This log entry collects the band gaps of 6 crystals of space group I4/mcm that contain selenium, calculated at the SCAN level in VASP. For the structures, a prior r2SCAN relaxation was used. The mean atomic mass follows from the formula alone and is not an output of the runs.

\begin{tabular}{lrr}
\hline
crystal & mean atomic mass (u) & band gap (eV) \\
\hline
LiInSe2 & 70 & 1.76 \\
InTlSe2 & 119 & 0.95 \\
TlSe & 142 & 0.36 \\
GaInSe2 & 86 & 0.00 \\
InAuSe2 & 117 & 0.00 \\
GaHgSe2 & 107 & 0.00 \\
\hline
\end{tabular}

No clear relation between band gap and mean atomic mass shows up in this table.